The table below lists the maximum atomic spin moment and gap between filled and empty levels of 19 point defects in crystals that contain bromine, calculated with PBEsol in VASP 6.6.1.

```
crystal      crystal structure                                                                        defect  max. spin moment of an atom (μB)  gap between filled and empty levels (eV)
Na2ZnBr4                  Pnma                                    Br vacancy (site 1 of 3), cell of 27 atoms                             0.264                                     0.449
Cs2BrCl                 P4/mmm                              12.5% S, +1.2% biaxial strain in the (001) plane                             0.476                                     0.000
Pb2CBr2O3               P4/mbm                                                    Se-doped, cell of 32 atoms                             0.364                                     0.000
LiCrPBr                   P3m1                                                    Se-doped, cell of 36 atoms                             2.904                                     0.000
PaBr4                 I4_1/amd                                                  Pa vacancy, cell of 29 atoms                             0.592                                     0.000
LiBrO4                       –                                             Se-doped, sheet, cell of 24 atoms                             0.189                                     0.171
RbBr                 rock salt                                                  Rb vacancy, cell of 31 atoms                             0.083                                     0.000
CsCdBr3               P6_3/mmc                                                    In-doped, cell of 30 atoms                             0.345                                     0.151
CdSbS2Br                  C2/m                                                                      16.7% Si                             0.236                                     0.098
Na3BrCl2                I4/mmm                          Na vacancy (next to 4 Br and 2 Cl), cell of 29 atoms                             0.144                                     0.000
Cs2PtIBr3                 Amm2                                                    Se-doped, cell of 28 atoms                             0.349                                     0.097
Cs2Mg2I3Br3              P-6m2                                                    Cu-doped, cell of 30 atoms                             0.349                                     0.335
Ca2BrN                    R-3m  Br interstitial, +2.25% biaxial strain in the (0001) plane, cell of 29 atoms                             0.467                                     1.089
RbKIBr                  P4/mmm                                                   I vacancy, cell of 31 atoms                             0.009                                     0.153
Cs2SnBr6                 Fm-3m                                                                      16.7% Se                             0.472                                     0.000
Sb2S2IBr                     –                                                                 25% Se, sheet                             0.177                                     0.027
MgIBr                        –                                             Te-doped, sheet, cell of 36 atoms                             0.306                                     0.000
K2SnBr6                 P2_1/c                                                                      4.17% Se                             0.450                                     0.568
Mg4AsBr3Cl2              P-62m                                                    Se-doped, cell of 30 atoms                             0.241                                     0.490
```

Knowing the maximum atomic spin moment of a crystal in this table tells you little about its gap between filled and empty levels. Looking at the maximum atomic spin moment, the I vacancy in RbKIBr is at the low end of the table with 0.009 μB and Se-doped LiCrPBr at the high end with 2.904 μB. With a maximum atomic spin moment of 0.476 μB, Cs2BrCl with 12.5% S is very close to the Br interstitial in Ca2BrN at 0.467 μB. In gap between filled and empty levels, however, the two are well apart, at 0.000 eV and 1.089 eV.